9 crystals that contain oxygen. Columns: band gaps. Values calculated with PBEsol, run in VASP 6.6.1. Note on mean atomic mass: derived from the formula only.

<table>
<tr><th>crystal</th><th>mean atomic mass (u)</th><th>band gap (eV)</th></tr>
<tr><td>Al2O5 (C2/m)</td><td>19</td><td>0.35</td></tr>
<tr><td>SiO2 (P3_121)</td><td>20</td><td>5.72</td></tr>
<tr><td>Si3O (R-3c)</td><td>25</td><td>0.00</td></tr>
<tr><td>CdH2O2 (P-3m1)</td><td>29</td><td>1.61</td></tr>
<tr><td>Zr3SiO8 (Cmm2)</td><td>36</td><td>3.92</td></tr>
<tr><td>ZrO2 (P2_1/c)</td><td>41</td><td>3.58</td></tr>
<tr><td>ZrO2 (I4_1/amd)</td><td>41</td><td>3.90</td></tr>
<tr><td>BaTiO3 (P4mm)</td><td>47</td><td>1.76</td></tr>
<tr><td>In2O (antifluorite)</td><td>82</td><td>0.00</td></tr>
</table>

Mean atomic mass versus band gap: no discernible pattern. Crystals that contain zirconium: 3, mean band gap 3.80 eV. All others: mean 1.57 eV.